# Films that contain scandium: work function and surface energy

The table lists the work function and surface energy of 8 films that contain scandium, calculated with PBE in VASP.

```
crystal       crystal structure    film  work function (eV)  surface energy (J/m²)
ScAu3(0001)            P6_3/mmc  12.0 Å                4.37                   1.03
ScHfRu2(110)             P4/mmm   4.6 Å                4.15                   2.05
ScRu(110)             CsCl type  18.2 Å                4.08                   1.85
ScTaGe4(110)               F222   8.9 Å                3.85                   1.43
ScAuGe(100)              P4/nmm  11.9 Å                3.75                   0.74
ScN(001)              rock salt  18.0 Å                3.57                   1.18
Sc4AlN5(100)               C2/m   4.5 Å                3.50                   3.34
ScNb(11-20)             WC type   9.2 Å                3.10                   1.27
```

Work function and surface energy show no systematic correlation here. The largest work function is found for ScAu3(0001), the smallest work function for ScNb(11-20).